Calculations with PBE+D3(BJ) in VASP provide the energy above the bulk, band gap and mean nearest-neighbour distance of the 13 sheets that contain magnesium shown in the table below.

\begin{tabular}{lrrrr}
\hline
crystal & form & energy above the bulk (J/m²) & band gap (eV) & mean nearest-neighbour distance (Å) \\
\hline
MgBr2 & 2 layers & 0.22 & 4.69 & 2.672 \\
MgZnCl4 & 3 layers & 0.21 & 4.37 & 2.479 \\
MgCdCl4 & 2 layers & 0.20 & 4.10 & 2.540 \\
Mg4I5Br3 & single layer & 0.20 & 3.71 & 2.782 \\
MgI2 & 3 layers & 0.22 & 3.57 & 2.912 \\
MgPbO2 & single layer & 0.32 & 2.58 & 2.096 \\
MgAl2S4 & 2 layers & 0.29 & 2.09 & 2.259 \\
MgIn2Se4 & 2 layers & 0.30 & 0.59 & 2.583 \\
Mg3CuCl8 & 2 layers & 0.22 & 0.00 & 2.467 \\
MgSnI2O2 & 2 layers & 0.40 & 0.00 & 2.359 \\
MgZnAsCl & single layer & 0.34 & 0.00 & 2.467 \\
MgCuBr3Cl & 2 layers & 0.23 & 0.00 & 2.490 \\
MgAlGaS4 & single layer & 0.90 & 0.00 & 2.325 \\
\hline
\end{tabular}

Crystals with a larger band gap tend, on the whole, to have a lower energy above the bulk. One departure concerns MgPbO2 and Mg3CuCl8. With a band gap of 2.58 eV, MgPbO2 exceeds Mg3CuCl8 (0.00 eV), while its energy above the bulk, at 0.32 J/m², is higher than that of Mg3CuCl8, at 0.22 J/m².